### Maximum gap near the Fermi level and substitution energy of calcium-doped crystals that contain oxygen

The maximum gap near the Fermi level and substitution energy in this table come from PBEsol calculations in VASP 6.6.1 and cover 12 calcium-doped crystals that contain oxygen.

| crystal | crystal structure | defect | max. gap near the Fermi level (eV) | substitution energy (eV) |
|---|---|---|---|---|
| LiNbO3 | R3c | Ca-doped, cell of 40 atoms | 2.7 | 7.9 |
| YNbO4 | P2/c | Ca-doped, cell of 24 atoms | 3.5 | 4.1 |
| La2YAlO6 | R-3 | Ca-doped, cell of 40 atoms | 4.3 | 3.6 |
| YAlO3 | Imma | Ca-doped, cell of 40 atoms | 4.5 | 3.6 |
| LiNbO2 | P6_3/mmc | Ca-doped, cell of 32 atoms | 1.6 | 1.5 |
| Ba2ZrHfO6 | P4/mmm | Ca-doped, cell of 30 atoms | 3.4 | 0.7 |
| BaZrO3 | cubic perovskite | Ca-doped, cell of 40 atoms | 3.2 | 0.6 |
| BaTiO3 | P4mm | Ca-doped, cell of 40 atoms | 1.9 | 0.3 |
| SrHfO3 | I4/mcm | Ca-doped, cell of 30 atoms | 4.1 | 0.3 |
| Mg3B2O6 | Pnnm | Ca-doped, cell of 44 atoms | 5.1 | -0.2 |
| K2ZrO3 | Pnma | Ca-doped, cell of 24 atoms | 3.1 | -0.3 |
| NaLaTi2O6 | I-42m | Ca-doped, cell of 40 atoms | 2.2 | -2.5 |

I looked for a link between substitution energy and maximum gap near the Fermi level here and did not find a clear one. The defects are neutral, and their energies are for atoms exchanged with the pure elements.